I ran r2SCAN calculations in the unnamed plane-wave code for 12 films that contain hafnium and collected their mean nearest-neighbour distance, surface energy, ionisation energy and minimum direct gap in the table below.

| crystal | crystal structure | film | mean nearest-neighbour distance (Å) | surface energy (J/m²) | ionisation energy (eV) | minimum direct gap (eV) |
|---|---|---|---|---|---|---|
| HfTe2(001) | Fd-3m | 11.3 Å | 2.82 | 0.40 | 5.31 | 0.299 |
| HfSe2(001) | P2_1/c | 9.9 Å | 2.56 | 0.67 | 5.54 | 1.371 |
| Ba2HfSe4(100) | I4/mmm | 7.7 Å | 2.78 | 0.49 | 4.38 | 1.404 |
| HfSnO4(100) | Cmmm | 6.8 Å | 2.00 | 1.03 | 8.00 | 2.434 |
| Hf2CN4(11-20) | P-3m1 | 7.0 Å | 1.69 | 1.48 | 5.17 | 2.478 |
| Hf2N2O(100) | C2/m | 17.8 Å | 2.10 | 1.80 | 4.98 | 2.492 |
| HfCdO3(11-20) | R3c | 11.0 Å | 2.05 | 1.37 | 6.55 | 2.789 |
| Sr2HfSnO6(100) | I4/m | 8.7 Å | 2.11 | 1.40 | 6.23 | 3.110 |
| HfO2(100) | P4_2/nmc | 3.6 Å | 1.98 | 1.09 | 6.45 | 4.526 |
| ZrHf3O8(100) | Cmmm | 6.8 Å | 1.99 | 0.96 | 7.74 | 4.561 |
| ScHfTaO6(100) | P4_2nm | 4.8 Å | 1.91 | 1.29 | 8.03 | 4.573 |
| ThHfSi2O8(100) | I-4m2 | 6.9 Å | 1.73 | 0.91 | 7.32 | 4.751 |

The minimum direct gap ranges from 0.299 eV for HfTe2(001) to 4.751 eV for ThHfSi2O8(100). Sorting by mean nearest-neighbour distance roughly reverses the order by minimum direct gap, since larger mean nearest-neighbour distances tend to come with smaller minimum direct gaps.

One pair that does not fit is ZrHf3O8(100) (mean nearest-neighbour distance 1.99 Å, minimum direct gap 4.561 eV) and Hf2CN4(11-20) (mean nearest-neighbour distance 1.69 Å, minimum direct gap 2.478 eV). The mean nearest-neighbour distance of ZrHf3O8(100) is larger, and still its minimum direct gap is larger. I see the same break in the pattern for Sr2HfSnO6(100) compared with HfSnO4(100). Sr2HfSnO6(100) has a larger mean nearest-neighbour distance, 2.11 Å to 2.00 Å, while its minimum direct gap (3.110 eV) is larger than that of HfSnO4(100) (2.434 eV). I split the table: the 8 crystals that contain oxygen average 3.655 eV in minimum direct gap, the remaining ones 1.388 eV. Similar mean nearest-neighbour distance does not mean similar minimum direct gap here: HfSnO4(100) (2.00 Å, 2.434 eV) and ZrHf3O8(100) (1.99 Å, 4.561 eV).